This exercise uses calculated data for 13 crystals of two elements. The table gives minimum direct gaps, obtained with PBEsol+D3 in PySCF. The geometries used here come from an earlier relaxation with r2SCAN. One column is not a calculated result. The mean atomic mass follows from the formula of each crystal.

| crystal | structure | minimum direct gap (eV) | mean atomic mass (u) |
|---|---|---|---|
| GaN | zinc blende | 1.6 | 42 |
| Li3Sb | Fm-3m | 2.3 | 36 |
| AlSb | P4_2/mnm | 0.9 | 74 |
| GaS | Pnnm | 2.0 | 51 |
| SnS2 | Fd-3m | 1.2 | 61 |
| InP | wurtzite | 0.5 | 73 |
| AlS | Pnnm | 1.8 | 30 |
| BaSe | rock salt | 2.2 | 108 |
| BaCl2 | Pnma | 5.2 | 69 |
| Ag2S3 | Fdd2 | 0.8 | 62 |
| InS | Pnnm | 1.6 | 73 |
| GaAs | zinc blende | 0.3 | 72 |
| BaS | rock salt | 2.3 | 85 |

The minimum direct gap ranges from 0.3 eV for GaAs to 5.2 eV for BaCl2. So BaCl2 has the largest value, and GaAs has the smallest. We look for a trend between the mean atomic mass and the minimum direct gap. This table shows none. Split the table into two groups. The 3 crystals that contain barium have a mean minimum direct gap of 3.2 eV. The others have a mean of 1.3 eV.